This memo covers 10 films with (001) faces. Their electron affinity and minimum direct gap were calculated with VASP using PBE, and the results are tabulated below. Before these calculations, all structures had been relaxed using PBEsol.

```
crystal        crystal structure                    film  electron affinity (eV)  minimum direct gap (eV)
K2Na3Cl5(001)                  –  14 Å, K at the surface                   0.840                     4.70
HfO2(001)                 rutile                   6.4 Å                   2.238                     4.29
CsI(001)               rock salt                  15.3 Å                   1.458                     3.98
SiO2(001)               P4_12_12                   8.7 Å                   4.503                     3.62
ZrHfO4(001)               P2_1/c                   8.0 Å                   2.953                     3.39
Mg2ZnO3(001)              I4/mmm                   6.3 Å                   2.381                     3.10
Bi2O3(001)                  Pccn                  11.2 Å                   3.803                     1.73
Na3SbSe4(001)              I-43m                  11.1 Å                   4.434                     1.28
Ge(001)                     Cmcm        19.8 Å, H-capped                   3.926                     0.32
SnTe(001)              rock salt                   9.4 Å                   3.811                     0.22
```

SiO2(001) shows the largest electron affinity in the table, at 4.503 eV, whilst K2Na3Cl5(001) shows the smallest, at 0.840 eV. A larger minimum direct gap tends to go with a smaller electron affinity, although not in every case. Compare SiO2(001) with Bi2O3(001): minimum direct gap 3.62 eV against 1.73 eV, electron affinity 4.503 eV against 3.803 eV. Here the larger minimum direct gap comes with a larger electron affinity, contrary to the tendency.